Table of density of states near the Fermi level and maximum shift of a host atom for scandium vacancies

This table contains 9 scandium vacancies. For each, the density of states near the Fermi level and maximum shift of a host atom were calculated with PBE in the unnamed code.

| crystal | crystal structure | defect | DOS within 0.4 eV of the Fermi level (states/eV per atom) | max. shift of a host atom (Å) |
|---|---|---|---|---|
| ScBAs2 | Cm | Sc vacancy (12-fold site), cell of 35 atoms | 0.3 | 0.157 |
| Y3ScCu4 | Im-3m | Sc vacancy, cell of 31 atoms | 0.8 | 0.269 |
| ScNbB2 | Pmn2_1 | Sc vacancy, cell of 31 atoms | 0.6 | 0.124 |
| Sc5Ta5Ge6 | Pm | Sc vacancy (site 4 of 4), cell of 31 atoms | 0.6 | 0.255 |
| Lu3ScS4 | Pm-3m | Sc vacancy, cell of 31 atoms | 0.4 | 0.019 |
| ScTaFeCo | P4mm | Sc vacancy, cell of 31 atoms | 0.7 | 0.194 |
| BaSc4Si3 | P4/mmm | Sc vacancy, cell of 31 atoms | 0.8 | 0.256 |
| Sc5PN4 | R-3m | Sc vacancy (site 3 of 3), cell of 29 atoms | 0.1 | 0.168 |
| YScCo4B4 | P4/mmm | Sc vacancy, cell of 39 atoms | 0.5 | 0.068 |

The Sc vacancy in Y3ScCu4 shows the largest maximum shift of a host atom in the table, 0.269 Å. The smallest maximum shift of a host atom, 0.019 Å, belongs to the Sc vacancy in Lu3ScS4. The maximum shift of a host atom and the density of states near the Fermi level tend to rise together: where the maximum shift of a host atom is larger, the density of states near the Fermi level is mostly higher as well.

The Sc vacancy in Sc5PN4 and the Sc vacancy in YScCo4B4 depart from this tendency. The maximum shift of a host atom of the Sc vacancy in Sc5PN4 is larger (0.168 Å against 0.068 Å), but its density of states near the Fermi level is lower (0.1 states/eV per atom against 0.5 states/eV per atom). Averaged over the 3 crystals that contain boron, the maximum shift of a host atom is 0.116 Å. For the remaining crystals it is 0.194 Å.